# Crystals of three elements: elastic constant C12, mean nearest-neighbour distance, elastic constant C44 and Debye temperature

This covers 6 crystals of three elements. The elastic constant C12, mean nearest-neighbour distance, elastic constant C44 and Debye temperature in the table were all obtained from SevenNet-0+D3(BJ) calculations in SevenNet.

| crystal | C12 (GPa) | mean nearest-neighbour distance (Å) | C44 (GPa) | elastic Debye temperature (K) |
|---|---|---|---|---|
| CsSnI3 (cubic perovskite) | 5 | 3.3342 | 4.2 | 118.52 |
| CsRbS (P4/nmm) | 14 | 3.2728 | 3.8 | 121.82 |
| AlIn4P5 (R3m) | 50 | 2.4855 | 24.5 | 288.44 |
| In3BiO6 (R3) | 137 | 2.1704 | 47.7 | 341.23 |
| K2NiO2 (I4/mmm) | 17 | 2.1126 | 8.6 | 267.47 |
| Li8GeO6 (R-3) | 83 | 1.9096 | 79.9 | 742.51 |

- The largest mean nearest-neighbour distance here belongs to CsSnI3, at 3.3342 Å. The smallest mean nearest-neighbour distance belongs to Li8GeO6, at 1.9096 Å.
- As a rule, a larger mean nearest-neighbour distance goes along with a lower Debye temperature in this table, though it doesn't hold for every pair.
- One exception is AlIn4P5 compared with K2NiO2: the mean nearest-neighbour distance of AlIn4P5 is larger (2.4855 Å against 2.1126 Å), but its Debye temperature is higher, at 288.44 K against 267.47 K.